We calculated volume per atom and density for 12 crystals that contain barium. The method was LAK and the program was VASP. The results are collected in the table below. The mean atomic mass is not a calculated result. It follows directly from the formula of each crystal.

```
crystal              structure  volume per atom (Å³)  density (g/cm³)  mean atomic mass (u)
Ba4TeSe3                 Pm-3m                  39.9              4.8                 114.2
BaCl2                    P-62m                  30.2              3.8                  69.4
Ba3Ca3InBiO2             P-4m2                  29.4              5.0                  88.8
BaZr2PbO6                 Pmm2                  15.2              6.8                  62.3
BaSrZr2O6               P4/mmm                  14.9              5.6                  50.3
Ba2TiPbO6                Fm-3m                  14.7              7.1                  62.6
Ba2HfTiO6                Fm-3m                  13.9              7.1                  59.7
BaBe2N2                 I4/mcm                  13.7              4.4                  36.7
BaTi2PbO6                 Pmm2                  13.6              6.5                  53.6
BaSrFeH6                 F-43m                  12.9              4.1                  31.9
BaGeO3        cubic perovskite                  12.5              6.8                  51.6
BaZrAl2O6               P4/mmm                  10.7              5.9                  37.9
```

On the whole, a higher mean atomic mass goes with a larger volume per atom in this table. A few crystals may not follow this. BaGeO3 and BaBe2N2 go against this tendency. BaGeO3 has the higher mean atomic mass of the two (51.6 u and 36.7 u), but its volume per atom of 12.5 Å³ is smaller than that of BaBe2N2, which is 13.7 Å³.

Ba2HfTiO6 and BaSrZr2O6 also go against the tendency. With 59.7 u, the mean atomic mass of Ba2HfTiO6 is higher than the 50.3 u of BaSrZr2O6. Its volume per atom, however, is smaller, at 13.9 Å³ compared with 14.9 Å³. Of the crystals in the table, 8 contain oxygen. These have a mean volume per atom of 15.6 Å³. The other crystals have a mean of 24.2 Å³. For the volume per atom, the two ends of the range are Ba4TeSe3 and BaZrAl2O6. Ba4TeSe3 sits at the top with 39.9 Å³, and BaZrAl2O6 sits at the bottom with 10.7 Å³.